## Mean nearest-neighbour distance, maximum zone-centre phonon frequency without LO shift and formation energy across crystals of space group Pmm2 that contain selenium

For 13 crystals of space group Pmm2 that contain selenium, the mean nearest-neighbour distance, maximum zone-centre phonon frequency without LO shift and formation energy were computed at the PET-OMAD-S level with UPET. The table gives the results. The mean atomic mass listed here is derived from the formula rather than calculated.

```
crystal       mean nearest-neighbour distance (Å)  max. phonon at Γ, no LO shift (cm⁻¹)  formation energy (eV/atom)  mean atomic mass (u)
Pb4Te2SeS                                    3.04                                164.63                       −0.43                   149
Pb2SeS                                       2.98                                 89.69                       −0.53                   131
Hg8Te7Se                                     2.78                                152.99                       −0.14                   161
Sc2GeTe2Se2                                  2.74                                232.65                       −0.99                    82
Cd8Te6SeS                                    2.70                                258.89                       −0.42                   111
MgHgTeSe                                     2.66                                268.53                       −0.57                   108
Cd2Hg2Te2SeS                                 2.65                                265.53                       −0.30                   124
Mg2Hg2Te2SeS                                 2.61                                338.02                       −0.59                   102
Mg2CdHgSe4                                   2.59                                275.44                       −0.79                    85
ZnPbSeS                                      2.55                                320.46                       −0.42                    96
Na2Mg2SeC                                    2.45                                616.03                       −0.03                    31
MgZn5Se6                                     2.45                                299.86                       −0.76                    69
BeCdSeS                                      2.27                                513.77                       −0.70                    58
```

No crystal in the table exceeds the mean nearest-neighbour distance of Pb4Te2SeS, and none falls below that of BeCdSeS. The maximum zone-centre phonon frequency without LO shift and the mean nearest-neighbour distance tend to move in opposite directions. Where the maximum zone-centre phonon frequency without LO shift is higher, the mean nearest-neighbour distance is mostly smaller. Compare Mg2Hg2Te2SeS and MgZn5Se6: the maximum zone-centre phonon frequency without LO shift is 338.02 cm⁻¹ for Mg2Hg2Te2SeS and 299.86 cm⁻¹ for MgZn5Se6, while the mean nearest-neighbour distance is 2.61 Å and 2.45 Å. Against the tendency, the mean nearest-neighbour distance of Mg2Hg2Te2SeS is larger.